Maximum gap near the Fermi level, distance to the site's neighbours, substitution energy and change in volume per atom calculated for point defects in crystals that contain indium

For 11 point defects in crystals that contain indium, the maximum gap near the Fermi level, distance to the site's neighbours, substitution energy and change in volume per atom were calculated with r2SCAN+rVV10 using the unnamed code and are given below.

```
crystal      crystal structure                      defect  max. gap near the Fermi level (eV)  mean distance to neighbours (Å)  substitution energy (eV)  change in volume (%)
In2O3                     R-3c  Si-doped, cell of 30 atoms                               1.592                            1.860                    -0.687                  -2.7
InS                       Pnnm  Ga-doped, cell of 32 atoms                               1.498                            2.444                     0.127                  -0.7
YScInN3                   Imm2  Ti-doped, cell of 54 atoms                               1.476                            2.224                    -3.084                  -0.9
In2Si2O7                  C2/m  Mn-doped, cell of 33 atoms                               1.234                            2.049                     0.067                  -1.8
ScInTe3                 Cmc2_1   Y-doped, cell of 30 atoms                               0.771                            3.069                    -0.533                   1.5
InP                zinc blende  Ru-doped, cell of 32 atoms                               0.668                            2.275                     1.885                  -1.9
InSe                       R3m  Ir-doped, cell of 28 atoms                               0.587                            2.466                     3.132                  -1.1
InAs               zinc blende  Se-doped, cell of 32 atoms                               0.581                            2.680                     3.219                   0.9
In4CuAg3Te8                P-4  As-doped, cell of 32 atoms                               0.448                            2.524                     0.911                  -1.6
Ga2In6As7P                  Pm  Zn-doped, cell of 32 atoms                               0.399                            2.455                     0.783                  -0.3
AlInB2P4                  Amm2  Si-doped, cell of 32 atoms                               0.391                            2.272                     1.509                  -0.8
```

- In this set, Si-doped In2O3 has the smallest distance to the site's neighbours, 1.860 Å, and Y-doped ScInTe3 the largest, 3.069 Å.
- The distance to the site's neighbours and the change in volume per atom tend to rise together: a larger distance to the site's neighbours usually comes with a larger change in volume per atom.
- As-doped In4CuAg3Te8 does not follow this tendency: its distance to the site's neighbours is larger than that of Ga-doped InS (2.524 Å compared with 2.444 Å), yet its change in volume per atom is smaller (-1.6 % compared with -0.7 %).
- Ti-doped YScInN3 and Ru-doped InP form another exception. Although Ru-doped InP has the larger distance to the site's neighbours of the two, at 2.275 Å compared with 2.224 Å, its change in volume per atom of -1.9 % is smaller than the -0.9 % of Ti-doped YScInN3.

The defects carry no charge, and the pure elements serve as the reservoir for exchanged atoms in the energies.